## Computed volume per atom and density: crystals of space group P3m1

We calculated the volume per atom and density for 14 crystals of space group P3m1 and collected the results in the table below. The method was rev-vdW-DF2, and the program was VASP 6.6.1. Unlike the other columns, the mean atomic mass needed no calculation. We worked it out from the formula.

```
crystal      mean atomic mass (u)  volume per atom (Å³)  density (g/cm³)
B2CS                         16.4                   9.8             2.79
AlAsPN                       36.7                  18.1             3.36
GeAs2CS5                     43.9                  18.2             3.99
ZrSO                         46.4                  17.1             4.51
TiNbSeS3                     52.7                  19.8             4.42
Hf2Si4Ge3C3                  60.3                  16.1             6.20
CrMoSe2S2                    61.7                  18.5             5.54
Ga2PBr                       62.6                  28.1             3.70
MoTeS                        85.2                  21.3             6.63
ZrHfTiSe6                    87.9                  23.8             6.14
Pt5Se3S7                     95.8                  18.9             8.44
ZrWTeSe3                    106.6                  23.9             7.40
NbWTeSe3                    106.9                  22.3             7.95
WMoTeSe3                    107.4                  21.7             8.21
```

Next we compared the volume per atom with the mean atomic mass. Crystals with a larger volume per atom mostly had a higher mean atomic mass as well, though not in every case. The trend did not hold for every pair. Ga2PBr had the larger volume per atom (28.1 Å³ against 21.7 Å³), yet its mean atomic mass (62.6 u) was lower than that of WMoTeSe3 (107.4 u).

The 3 crystals that contain carbon had a mean volume per atom of 14.7 Å³. For the other crystals the mean was 21.2 Å³. Of all the crystals, Ga2PBr had the largest volume per atom (28.1 Å³), while B2CS had the smallest (9.8 Å³).